This exercise uses 14 crystals of three elements. Their bulk modulus and density come from calculations with BEEF-vdW in VASP 6.6.1. The mean atomic mass does not come from the calculations. It is found from the formula alone.

```
crystal,structure,bulk modulus (GPa),density (g/cm³),mean atomic mass (u)
Ca3SiO,Pm-3m,57.7,2.6,33
Mg3ZnSi2,Pn-3m,56.4,2.6,32
MgZn7Si4,P-43m,64.8,4.6,50
InAgS2,I-42d,47.0,4.6,72
TiNbAl2,P4/mmm,130.6,4.9,49
TaSi3Ge4,P-43m,67.4,4.9,69
Sr2SiO4,I4/mmm,120.6,5.1,38
Zr2AlB6,R-3m,220.6,5.2,30
RuSiO4,Cmmm,249.1,5.7,32
Sr2PbO4,I4/mmm,88.3,6.2,64
GaFeCo2,Heusler,182.8,8.6,61
W2SiGe3,Amm2,180.5,11.3,102
Pt4SeS3,Pm-3m,128.0,11.6,119
Ta3VC4,Pm-3m,314.3,12.3,80
```

Ta3VC4 has the highest bulk modulus in the table, 314.3 GPa. The lowest bulk modulus belongs to InAgS2, with 47.0 GPa. Sort the crystals by density. The bulk modulus then mostly grows as well. So a higher density tends to mean a higher bulk modulus. The trend fails for Pt4SeS3 and Zr2AlB6. Their density values are 11.6 g/cm³ and 5.2 g/cm³. Their bulk modulus values are 128.0 GPa and 220.6 GPa. The bulk modulus of Pt4SeS3 is lower, although its density is higher.